**Crystals of four elements: Poisson's ratio, longitudinal speed of sound, Young's modulus and transverse speed of sound**

The table lists the Poisson's ratio, longitudinal speed of sound, Young's modulus and transverse speed of sound of 6 crystals of four elements. All values were calculated with PBE in VASP.

```
crystal           Poisson's ratio  longitudinal speed of sound (km/s)  Young's modulus (GPa)  transverse speed of sound (km/s)
K2NaAlAs2 (Ibam)            0.230                                 3.9                     35                              2.28
Mg2TiGeO6 (R3)              0.279                                 8.1                    218                              4.46
Al6As3PN2 (P31m)            0.272                                 6.7                    124                              3.77
BaZnNF (P4/nmm)             0.349                                 4.1                     63                              1.99
Y2ScAlN4 (R3m)              0.263                                 7.8                    255                              4.43
NaZr2BiO6 (C2/m)            0.232                                 4.2                     76                              2.50
```

Of all crystals here, Y2ScAlN4 has the highest Young's modulus, with 255 GPa. At the other end is K2NaAlAs2, with 35 GPa. There is a trend between the Young's modulus and the longitudinal speed of sound. Crystals with a higher Young's modulus mostly show a higher longitudinal speed of sound. An exception is Y2ScAlN4. Its Young's modulus of 255 GPa is higher than the 218 GPa of Mg2TiGeO6. Its longitudinal speed of sound of 7.8 km/s is lower than the 8.1 km/s of Mg2TiGeO6.